Crystals that contain lead: shear modulus, Debye temperature and volume per atom

Using PET-OMat-S in UPET, we calculated the shear modulus, Debye temperature and volume per atom of 7 crystals that contain lead, and the results are listed below.

| crystal | shear modulus (GPa) | elastic Debye temperature (K) | volume per atom (Å³) |
|---|---|---|---|
| Co3Pb2 (R-3m) | 25.96 | 194.70 | 17.0 |
| Pd5Pb3 (Pbam) | 13.48 | 131.47 | 19.5 |
| Mg3PbSe4 (Pm-3m) | 34.48 | 295.86 | 23.8 |
| K2PbP3 (R-3m) | 20.19 | 248.04 | 24.5 |
| Sn2Pb2TeSe2S (Pmmm) | 21.70 | 191.97 | 29.6 |
| GePb6C (Cm) | 8.14 | 102.25 | 30.8 |
| TlPb (R-3m) | 14.04 | 119.96 | 31.6 |

Of all entries, Mg3PbSe4 has the highest shear modulus at 34.48 GPa, and GePb6C has the lowest shear modulus at 8.14 GPa. In most cases, the crystals with a higher shear modulus also show a higher Debye temperature. Counterexample: Co3Pb2, shear modulus 25.96 GPa, Debye temperature 194.70 K, against K2PbP3, shear modulus 20.19 GPa, Debye temperature 248.04 K. The shear modulus is higher for Co3Pb2, the Debye temperature lower.